Computed density, volume per atom and Debye temperature for crystals of space group Cm

Listed below are 7 crystals of space group Cm together with their density, volume per atom and Debye temperature. These values were obtained from SevenNet-l3i5 calculations in SevenNet 0.13.0. These results do not indicate whether each crystal can actually be made, and some of the crystals exist only on paper.

| crystal | density (g/cm³) | volume per atom (Å³) | elastic Debye temperature (K) |
|---|---|---|---|
| Zn3CdO4 | 5.74 | 13.5 | 327.3 |
| ZnCd5Te3Se3 | 5.40 | 32.0 | 163.2 |
| La2ScAlO6 | 4.77 | 15.5 | 413.9 |
| MgZnSi2O6 | 4.09 | 9.8 | 536.5 |
| Cu2HgSiTeSeS2 | 5.69 | 22.8 | 211.6 |
| ZnSiO3 | 4.37 | 10.8 | 406.7 |
| GaNiAgPd | 9.55 | 14.9 | 204.5 |

A tendency is apparent: where the Debye temperature is higher, the volume per atom is usually smaller. One exception is La2ScAlO6, compared with Zn3CdO4. Although the Debye temperature of La2ScAlO6 is higher (413.9 K against 327.3 K), its volume per atom (15.5 Å³) is larger than that of Zn3CdO4 (13.5 Å³). A mean Debye temperature of 421.1 K is obtained for the 4 crystals that contain oxygen, against 193.1 K for all others.